**Volume per atom and density of crystals that contain gallium**

Here we give the volume per atom and density for 10 crystals that contain gallium. These are calculated values, obtained with PET-MAD-S 1.6+D3(BJ) in UPET. Keep in mind that the mean atomic mass is taken from the formula and is not an output of the calculations.

```
crystal            volume per atom (Å³)  density (g/cm³)  mean atomic mass (u)
Ga3InTe4 (P3m1)                    31.4             5.51                 104.3
Ga2SbP (P-4m2)                     23.9             5.07                  73.0
GaInS2 (P-6m2)                     23.8             4.34                  62.2
Al3GaP4 (P6_3mc)                   20.2             2.82                  34.3
AlGa2P3 (Imm2)                     20.0             3.58                  43.2
GaInCu2S4 (I-42m)                  19.5             4.68                  55.0
Ga2PN (P-4m2)                      15.2             5.05                  46.1
AlGaIn2N4 (P3m1)                   13.0             6.08                  47.8
Sc3GaN4 (Cm)                       12.7             4.26                  32.6
Al3Ga2InN6 (P1)                    11.4             5.09                  34.9
```

Of all the crystals in the table, Ga3InTe4 has the largest volume per atom (31.4 Å³) and Al3Ga2InN6 has the smallest volume per atom (11.4 Å³). On the whole, the higher the mean atomic mass, the larger the volume per atom. AlGaIn2N4 goes against the trend when set beside Al3GaP4. Its mean atomic mass is higher, 47.8 u against 34.3 u, while its volume per atom is smaller, 13.0 Å³ against 20.2 Å³. The 4 crystals that contain nitrogen have a mean volume per atom of 13.1 Å³, compared with 23.1 Å³ for the rest. Al3GaP4 and Al3Ga2InN6 have nearly the same mean atomic mass (34.3 u and 34.9 u), but their volume per atom differs clearly: 20.2 Å³ against 11.4 Å³.